Computed values: density of states near the Fermi level and work function of films that contain iridium

Here are 16 films that contain iridium. For each one the table gives the density of states near the Fermi level and work function. These are calculated values, from LDA runs in SIESTA. The geometries come from an earlier relaxation with r2SCAN.

| crystal | crystal structure | film | DOS within 0.2 eV of the Fermi level (states/eV per atom) | work function (eV) |
|---|---|---|---|---|
| TiIrSi2(001) | P2_1/m | 18.1 Å | 0.54 | 4.965 |
| Ba2IrO4(100) | I4/mmm | 8.0 Å | 0.85 | 3.058 |
| IrRuO4(010) | Cmmm | 6.3 Å | 0.62 | 6.103 |
| GaNiIrBi(100) | Pmn2_1 | 7.8 Å | 0.54 | 4.440 |
| NbIrSi(001) | Pnma | 7.3 Å | 0.79 | 4.498 |
| Al6Cu3Ir(11-20) | P3m1 | 8.3 Å | 0.26 | 4.628 |
| BaIrGe(100) | P4/nmm | 6.3 Å | 0.45 | 1.957 |
| Ir3W(10-11) | P6_3/mmc | 12.9 Å | 0.81 | 4.920 |
| PtIrSiGe(010) | Pmn2_1 | 11.0 Å | 0.56 | 4.855 |
| CdIr4(10-11) | R-3m | 9.5 Å | 1.13 | 4.772 |
| IrO2(110) | I4_1/amd | 6.8 Å | 0.71 | 5.915 |
| IrRu3(100) | Imm2 | 6.8 Å | 1.33 | 4.564 |
| VIr3(311) | Cu3Au type | 3.4 Å | 1.46 | 4.735 |
| IrW(100) | Pmma | 8.9 Å | 0.80 | 4.877 |
| NiIrSiGe(110) | Pmm2 | 4.5 Å | 0.63 | 5.082 |
| ZrIr2MoSi2(100) | Pmn2_1 | 7.6 Å | 0.75 | 4.528 |

Knowing the density of states near the Fermi level of a crystal here does not help to guess its work function. VIr3(311) has the highest density of states near the Fermi level in the table, at 1.46 states/eV per atom. Al6Cu3Ir(11-20) has the lowest density of states near the Fermi level, at 0.26 states/eV per atom.